## Calculated values of elastic constant C44, Young's modulus and elastic constant C11 for crystals that contain molybdenum

The table below gives the elastic constant C44, Young's modulus and elastic constant C11 for 9 crystals that contain molybdenum. All values were obtained from GFN1-xTB calculations carried out in tblite.

```
crystal    structure  C44 (GPa)  Young's modulus (GPa)  C11 (GPa)
Ti4MoC5         R-3m      130.8                  325.0      415.5
W2Mo2TeS7       P3m1       12.4                   92.5      189.9
Mo6SbSe8         R-3       25.4                   75.3       90.5
TaW2MoS8       P-6m2        7.9                   74.6      176.6
WMoSe4         P-6m2       10.2                   74.0      152.6
NbW2MoS8       P-6m2        7.2                   70.5      167.4
LiMo3S6        P-3m1       20.2                   69.9       98.8
TaWMo2S8        P3m1        7.1                   68.5      162.9
TaMo3S8        P-6m2        6.5                   62.2      149.5
```

For the majority of entries, a crystal whose elastic constant C44 is higher than that of another also has a higher Young's modulus. For LiMo3S6 and TaW2MoS8 the trend is reversed: LiMo3S6 has the higher elastic constant C44 of the two (20.2 GPa against 7.9 GPa), while its Young's modulus is lower (69.9 GPa against 74.6 GPa). Averaged over the 6 crystals that contain sulfur, the elastic constant C44 is 10.2 GPa, against 55.5 GPa for the others.